## Volume per atom and minimum direct gap of crystals that contain molybdenum

This table lists 9 crystals that contain molybdenum with their volume per atom and minimum direct gap. All values were calculated with LDA in SIESTA.

```
crystal           volume per atom (Å³)  minimum direct gap (eV)
MoN2 (P6_3/mmc)                    9.2                     1.37
W3MoO12 (R-3)                     13.5                     0.24
Mo2TeSeS2 (P3m1)                  19.3                     1.28
Mo2SeS3 (P3m1)                    17.7                     1.44
WMo3Se8 (P-6m2)                   19.6                     1.41
W2MoS6 (P3m1)                     16.9                     1.68
Mo4Te7Se (P3m1)                   23.8                     0.65
W2Mo2Se7S (Pm)                    19.3                     1.08
Ba2CaMoO6 (I4/m)                  14.1                     2.20
```

No clear connection between volume per atom and minimum direct gap can be seen in these data. A mean volume per atom of 19.9 Å³ is found for the 5 crystals that contain selenium, and one of 13.4 Å³ for all others.